Summary: net spin moment per atom, degree of spin polarisation near the Fermi level and density of states near the Fermi level of crystals that contain gadolinium

The table lists the net spin moment per atom, degree of spin polarisation near the Fermi level and density of states near the Fermi level of 7 crystals that contain gadolinium, which I calculated with rSCAN in VASP 6.6.1. The crystal structures had been relaxed with PBEsol before these calculations.

```
crystal              net moment per atom (μB)  degree of spin polarisation (%)  DOS within 0.2 eV of the Fermi level (states/eV per atom)
GdGa (R-3m)                               3.6                               17                                                        0.6
GdInPt4 (F-43m)                           1.2                                6                                                        0.5
GdCd2 (cubic Laves)                       2.6                               42                                                        0.9
GdCoAgB2 (I-4m2)                          1.7                               21                                                        0.6
GdZn (CsCl type)                          3.8                               20                                                        0.7
GdGa (CsCl type)                          3.6                               24                                                        0.4
GdMg2 (cubic Laves)                       2.8                               16                                                        0.9
```

I find no clear link between the degree of spin polarisation near the Fermi level and the density of states near the Fermi level in this set.